Below are 8 crystals of two elements. For each one, the table shows the volume per atom, Fermi velocity and formation energy that come out of our rev-vdW-DF2 calculations in CP2K.

| crystal | structure | volume per atom (Å³) | mean Fermi velocity (×10⁵ m/s) | formation energy (eV/atom) |
|---|---|---|---|---|
| Na3N | ReO3 type | 26.75 | 1.30 | 0.168 |
| ZrBr | R-3m | 25.19 | 1.75 | -1.228 |
| Sc3Zn | Cu3Au type | 20.78 | 1.75 | -0.121 |
| ScCd | CsCl type | 21.81 | 3.24 | -0.307 |
| WAs | wurtzite | 17.44 | 3.31 | 0.518 |
| WAs | I4_1md | 16.52 | 3.97 | 0.250 |
| Nb2W | I4/mmm | 17.21 | 5.38 | -0.018 |
| SnH | P4_2/mmc | 18.12 | 9.39 | 0.432 |

Of all these crystals, WAs (I4_1md) shows the smallest volume per atom at 16.52 Å³, while Na3N reaches 26.75 Å³, the largest volume per atom here. If we compare any two crystals, the one with the higher Fermi velocity most often has the smaller volume per atom. Compare SnH with WAs (I4_1md). With 9.39 ×10⁵ m/s against 3.97 ×10⁵ m/s, SnH has the higher Fermi velocity, yet its volume per atom of 18.12 Å³ comes out larger than the 16.52 Å³ we find for WAs (I4_1md). If we split the table, the 3 crystals that contain tungsten average 17.06 Å³ in volume per atom, while the rest average 22.53 Å³.